Crystals of space group I-4m2 and their formation energy and volume per atom

In this section I turn to 20 crystals of space group I-4m2. Their formation energy and volume per atom, as listed below, come from calculations with PET-OMAD-S that I carried out in UPET 0.3.1.

| crystal | formation energy (eV/atom) | volume per atom (Å³) |
|---|---|---|
| Al5BiSb4 | -0.0701 | 29.68 |
| RbInH4 | -0.0255 | 18.53 |
| RbAlH4 | -0.1543 | 16.54 |
| AlIn6P7 | -0.2483 | 24.62 |
| In2CuAsSe2 | -0.3294 | 25.44 |
| SnBiSbS4 | -0.2989 | 24.45 |
| Al2In2BN5 | -0.5547 | 11.24 |
| Hf2Ti2CN | -1.0098 | 14.31 |
| TiSi | -0.3102 | 15.49 |
| ScGeSbSe4 | -0.6859 | 24.23 |
| Al7SbAs6 | -0.3746 | 23.71 |
| In2CuAsS2 | -0.3795 | 23.11 |
| VWC | -0.2142 | 11.63 |
| In2CuAsTe2 | -0.2079 | 29.25 |
| AlSb | 0.0449 | 22.64 |
| YAlIn2N4 | -0.5826 | 12.14 |
| ZnPb2SeS2 | -0.3964 | 29.18 |
| RbCd2AsS | -0.4445 | 31.32 |
| Al2GaAs2N | -0.4573 | 17.69 |
| Be2HgTe2Se | -0.3309 | 23.86 |

I can see no clear relation between formation energy and volume per atom in this table.